For 8 crystals with the spinel structure that contain oxygen, the band gaps below were calculated with WC in FLEUR. Structure relaxation was done separately, with PBE. Unlike the other columns, the mean atomic mass follows directly from the formula.

| crystal | mean atomic mass (u) | band gap (eV) |
|---|---|---|
| In2CdO4 | 58.01 | 0.8 |
| ZnIn2O4 | 51.29 | 1.1 |
| Ga2CdO4 | 45.12 | 1.5 |
| Sc2CdO4 | 38.05 | 2.7 |
| ZnNi2O4 | 35.25 | 0.0 |
| CdAl2O4 | 32.91 | 2.6 |
| MgNi2O4 | 29.38 | 0.0 |
| ZnAl2O4 | 26.19 | 3.8 |

Knowing the band gap of a crystal in this table says little about its mean atomic mass.